The table below lists the longitudinal speed of sound, formation energy and volume per atom of 13 crystals of space group Pm that contain germanium, all calculated with PET-MAD-S 1.6 in UPET.

```
crystal	longitudinal speed of sound (km/s)	formation energy (eV/atom)	volume per atom (Å³)
Zr3HfSi2Ge2	5.5	-0.881	18.04
Ge3Sn3N8	5.5	0.059	14.49
Si8Ge6Sn3Pb3	4.4	0.210	26.11
Zr2Ta2Si3Ge	5.3	-0.402	17.29
Pd3PtGe4	4.3	-0.437	16.26
HfSi2Ge2SnN8	6.4	-0.682	13.04
ZrSi3Ge2N8	7.4	-0.881	12.13
PdPt3Si2Ge2	4.4	-0.541	15.73
Si5Ge7	5.7	0.003	21.64
Hf2SiGe3N8	5.5	-0.776	13.41
Si4GePb2C5	6.2	0.495	14.38
Ge4Te3Se	3.2	-0.062	26.98
W2Mo2Si5Ge3	6.6	-0.213	13.94
```

On the whole, crystals with a larger volume per atom have a lower longitudinal speed of sound, though there are exceptions. Si5Ge7 does not fit this tendency: its volume per atom is larger than that of PdPt3Si2Ge2 (21.64 Å³ against 15.73 Å³), yet its longitudinal speed of sound is higher (5.7 km/s against 4.4 km/s). No crystal in the table exceeds ZrSi3Ge2N8 in longitudinal speed of sound, which reaches 7.4 km/s there, and none falls below Ge4Te3Se, at 3.2 km/s. Averaged over the 10 crystals that contain silicon, the longitudinal speed of sound comes to 5.7 km/s. For the remaining crystals the mean is 4.3 km/s.